We calculate the bulk modulus, elastic constant C44, elastic constant C11 and maximum zone-centre phonon frequency without LO shift of 12 crystals that contain antimony with MACE-MPA-0, using MACE, and collect the results below.

| crystal | structure | bulk modulus (GPa) | C44 (GPa) | C11 (GPa) | max. phonon at Γ, no LO shift (cm⁻¹) |
|---|---|---|---|---|---|
| Sb2CS | P6_3/mmc | 96.0 | 62 | 118.1 | 185.4 |
| PtSb2 | Pa-3 | 92.8 | 40 | 172.6 | 176.8 |
| PrPd2Sb2 | I4/mmm | 80.3 | 21 | 100.5 | 191.8 |
| Ca3Cu3SbAsP | P-6 | 61.2 | 40 | 84.9 | 254.3 |
| ZrZn4Sb2As2 | P4/mmm | 59.8 | 17 | 78.9 | 202.8 |
| YSb | rock salt | 58.4 | 24 | 138.9 | 144.6 |
| GaInSbN | P3m1 | 55.4 | 20 | 73.9 | 457.4 |
| Bi2SbTe2S | P-3m1 | 50.4 | 37 | 74.6 | 133.2 |
| Ga2In5Sb7 | R3m | 42.7 | 16 | 73.7 | 190.9 |
| In2CdGeSb4 | I-42m | 42.4 | 22 | 57.7 | 192.7 |
| Mg4InSb | R-3m | 39.3 | 15 | 59.3 | 213.4 |
| SrIn2SbP | P6_3mc | 39.1 | 22 | 63.6 | 201.2 |

PtSb2 tops the table in elastic constant C11 with 172.6 GPa. In2CdGeSb4 sits at the bottom with 57.7 GPa. The bulk modulus and the elastic constant C11 mostly increase together across the table. The trend fails for PrPd2Sb2 against YSb: PrPd2Sb2 leads in bulk modulus (80.3 GPa against 58.4 GPa), but its elastic constant C11 is lower (100.5 GPa against 138.9 GPa). The tendency also fails for In2CdGeSb4 relative to SrIn2SbP. The bulk modulus of In2CdGeSb4 is higher, at 42.4 GPa against 39.1 GPa, but its elastic constant C11 is lower, at 57.7 GPa against 63.6 GPa.